### Calculated density and transverse speed of sound across crystals of space group P4/mmm

The table below lists the density and transverse speed of sound of 16 crystals of space group P4/mmm, all calculated with PBEsol in VASP.

```
crystal,density (g/cm³),transverse speed of sound (km/s)
NaLiH2,1.20,4.78
Ti2Al5Co,4.14,4.44
TiInN2,7.13,3.89
Al3Co2Ir,9.01,3.67
NbCoRu2,10.97,3.50
TiNbRu6,11.06,3.43
Ti2FeRe,10.26,3.14
Ca2TeS,3.67,2.90
BaSrH4,3.45,2.47
Y2InCu,6.35,2.26
NaSn,4.66,2.08
TaAlPt2,16.49,2.03
CdPt,15.27,1.94
LuGaIn2,9.19,1.85
NbV,7.82,1.81
CsNaCl2,2.75,1.73
```

There is no obvious link between density and transverse speed of sound among these crystals.